**Table of density of states near the Fermi level, volume per atom and density for crystals of space group Amm2**

The following table contains the density of states near the Fermi level, volume per atom and density of 13 crystals of space group Amm2. These values were obtained by calculation with PBE, run in CP2K 2026.2. The mean atomic mass did not come from the calculations. It was obtained directly from the formula of each crystal.

| crystal | DOS within 0.2 eV of the Fermi level (states/eV per atom) | mean atomic mass (u) | volume per atom (Å³) | density (g/cm³) |
|---|---|---|---|---|
| Li4SiSnP4 | 0.22 | 29.85 | 18.66 | 2.656 |
| Al2B2SbN3 | 0.18 | 29.92 | 14.66 | 3.390 |
| CaVSeO2 | 0.27 | 40.40 | 16.16 | 4.150 |
| TiMoSi4 | 0.57 | 42.69 | 14.34 | 4.942 |
| ZrTiNiSi3 | 0.76 | 47.01 | 15.26 | 5.116 |
| Sc2Zr3Al3 | 0.87 | 55.57 | 20.75 | 4.446 |
| Ta2Nb3C5 | 0.82 | 70.07 | 11.55 | 10.077 |
| La2AlGa3Ni2 | 0.70 | 78.92 | 20.40 | 6.425 |
| ZrWSi2Ge2 | 0.36 | 79.42 | 16.03 | 8.227 |
| Ta3Nb3Si4 | 0.67 | 93.39 | 15.97 | 9.711 |
| Ta3Nb3Zn4 | 0.92 | 108.31 | 16.72 | 10.754 |
| Ta3Nb3Ga4 | 0.38 | 110.05 | 16.93 | 10.795 |
| In4Ag3 | 0.37 | 111.84 | 22.75 | 8.165 |

A higher mean atomic mass was usually found in the crystals whose density was higher. One exception was Ta2Nb3C5, whose density of 10.077 g/cm³ was higher than the 8.165 g/cm³ of In4Ag3, while its mean atomic mass, 70.07 u, was lower than that of In4Ag3, 111.84 u. The heavier atoms of In4Ag3 did not make it denser than Ta2Nb3C5, because its volume per atom of 22.75 Å³ exceeded the 11.55 Å³ of Ta2Nb3C5 by enough to outweigh the extra mass. For the 4 crystals in the table that contain niobium, the density averaged 10.334 g/cm³. The remaining crystals averaged 5.280 g/cm³. No crystal in the table exceeded Ta3Nb3Ga4 in density (10.795 g/cm³), and none fell below Li4SiSnP4 (2.656 g/cm³).